Calculations with r2SCAN in VASP 6.6.1 were made for 9 crystals that contain thallium, and the band gap on the k-point mesh and net spin moment per atom obtained from them are listed below. Relaxation of the crystal structures had been carried out earlier, with PBE+U. A gap below 0.1 eV counts as zero. The mean atomic mass listed in the table followed from the formula alone, not from the calculations.

```
crystal             gap on the k-point mesh (eV)  mean atomic mass (u)  net moment per atom (μB)
V3Tl2NiO8 (R-3m)                            0.00                  53.4                       0.5
SrMnTlO3 (Cmce)                             0.00                  65.8                       0.7
V2TlO4 (Pnma)                               0.00                  52.9                       0.4
Mn2TlO4 (Pnma)                              0.63                  54.0                       1.0
V3Mn2Tl3O14 (P31m)                          1.08                  50.0                       0.2
VTl2F5 (Cmcm)                               1.16                  69.3                       0.0
VTl5O5 (C2/m)                               1.19                 104.8                       0.0
RbV2TlO6 (Pm)                               2.51                  48.8                       0.0
VTlOF4 (P2_1/c)                             2.68                  49.6                       0.0
```

The net spin moment per atom and the band gap on the k-point mesh largely ran against each other: a larger net spin moment per atom usually came with a smaller band gap on the k-point mesh. This did not hold for Mn2TlO4 and V3Tl2NiO8. The net spin moment per atom of Mn2TlO4 was larger (1.0 μB against 0.5 μB), while its band gap on the k-point mesh was larger (0.63 eV against 0.00 eV). Splitting the table into the 3 crystals that contain manganese and the rest gave mean values of the net spin moment per atom of 0.6 μB and 0.1 μB, respectively.